We calculated the ionisation energy and minimum direct gap of 18 films that contain aluminium. The method was LDA. The calculations ran in CP2K.

```
crystal               crystal structure                     film  ionisation energy (eV)  minimum direct gap (eV)
Al5GaO9(0001)                         –  13 Å, Ga at the surface                    6.76                      4.1
LaAlO3(100)                      I4/mcm                    8.1 Å                    6.55                      3.7
ZnAlPS(11-20)                         –   13 Å, P at the surface                    5.93                      1.9
AlN(10-10)                     wurtzite                   10.8 Å                    5.87                      3.0
AlAgSe2(110)                      I-42d                    8.4 Å                    5.82                      1.8
Al3AsP2(100)                     Pmn2_1                    7.9 Å                    5.72                      1.6
Zn7Al7Sb2P5S7(11-20)                  –  13 Å, Sb at the surface                    5.65                      1.7
ScZnAlO4(11-20)                     R3m                    6.5 Å                    5.61                      2.7
GaAlP2(100)                       P-4m2                   13.4 Å                    5.60                      1.3
AlB2N3(010)                          Cm                    4.0 Å                    5.48                      1.2
Al5Ga3B2N10(11-20)                    –    8 Å, B at the surface                    5.45                      2.2
AlIn3As4(010)                        Cm                    4.2 Å                    5.30                      1.8
AlBBiAs(11-20)                      R3m                    3.9 Å                    5.19                      1.3
Al3InBAs5(11-20)                    R3m                    7.9 Å                    5.16                      1.1
AlGa2As3(010)                      Imm2                   12.1 Å                    5.16                      1.4
AlGa2In2As5(010)                     Cm                    8.2 Å                    5.08                      1.2
AlBSb2(11-20)                       R3m                    8.1 Å                    4.93                      0.7
Al2CS(11-20)                        R3m                    6.9 Å                    4.82                      1.1
```

Al5GaO9(0001) has the largest minimum direct gap, with 4.1 eV. AlBSb2(11-20) has the smallest, with 0.7 eV. The minimum direct gap and the ionisation energy tend to rise together. There may be exceptions.

Not every pair follows the trend. For Al5Ga3B2N10(11-20), the minimum direct gap is 2.2 eV and the ionisation energy is 5.45 eV. For Al3AsP2(100), they are 1.6 eV and 5.72 eV. So Al5Ga3B2N10(11-20) has the larger minimum direct gap but the lower ionisation energy. Compare AlGa2As3(010) with AlB2N3(010). The minimum direct gap is 1.4 eV for AlGa2As3(010) and 1.2 eV for AlB2N3(010). AlGa2As3(010) thus has the larger minimum direct gap. Its ionisation energy is nevertheless lower, with 5.16 eV versus 5.48 eV. This is another exception. The mean minimum direct gap is 3.5 eV for the 3 crystals that contain oxygen. It is 1.6 eV for the others.